The table lists the elastic constant C12, shear modulus, minimum optical phonon frequency and density of 16 crystals of three elements, as calculated with PET-OMat-S in UPET.

\begin{tabular}{lrrrrr}
\hline
crystal & structure & C12 (GPa) & shear modulus (GPa) & min. optical phonon at Γ (cm⁻¹) & density (g/cm³) \\
\hline
SiGe4Sn & P3m1 & 28.39 & 36 & 43.7 & 4.803 \\
MnCdSe2 & R3m & 38.00 & 13 & 36.6 & 4.865 \\
MgCd4Se5 & R3m & 34.65 & 15 & 25.1 & 4.925 \\
Si5PbN8 & R-3m & 104.64 & 183 & 126.8 & 5.670 \\
Ni2IrSi6 & P-3m1 & 126.99 & 33 & 65.0 & 6.245 \\
Zr4AlN3 & P6\_3/mmc & 103.58 & 108 & 46.6 & 6.280 \\
Y2InN3 & I4/mmm & 53.08 & 98 & 104.6 & 6.491 \\
Fe3SiSn & R3m & 101.36 & 58 & 89.3 & 7.271 \\
GaFe3N & Pm-3m & 53.65 & 115 & 141.3 & 8.125 \\
MnFe2Co3 & P4/mmm & 27.58 & 75 & 104.3 & 8.660 \\
Fe2Co3Ni3 & P-4m2 & 135.50 & 87 & 156.9 & 8.771 \\
In2CoCu & Heusler & 94.86 & 26 & 96.1 & 9.089 \\
CoRhMo6 & Pm-3 & 175.17 & 87 & 121.2 & 10.245 \\
CoPdPt & P3m1 & 139.13 & 79 & 73.6 & 14.071 \\
Ta3W2C5 & R-3m & 209.52 & 165 & 51.4 & 14.742 \\
GaCuRe2 & P4/mmm & 222.54 & 63 & 93.4 & 15.119 \\
\hline
\end{tabular}

Among the crystals listed, GaCuRe2 has the highest density, at 15.119 g/cm³, and SiGe4Sn the lowest, at 4.803 g/cm³. Crystals with a higher density tend to have a higher elastic constant C12 as well. One departure is seen for MnFe2Co3, whose density of 8.660 g/cm³ is higher than the 5.670 g/cm³ of Si5PbN8, while its elastic constant C12 of 27.58 GPa is lower than the 104.64 GPa of Si5PbN8. A similar exception is presented by GaFe3N in comparison with Ni2IrSi6. Although a higher density is computed for GaFe3N (8.125 g/cm³, against 6.245 g/cm³ for Ni2IrSi6), an elastic constant C12 of 53.65 GPa is obtained, which is lower than the value of 126.99 GPa for Ni2IrSi6. MnFe2Co3 and Fe2Co3Ni3 are nearly alike in density (8.660 g/cm³ and 8.771 g/cm³) yet differ clearly in elastic constant C12 (27.58 GPa and 135.50 GPa).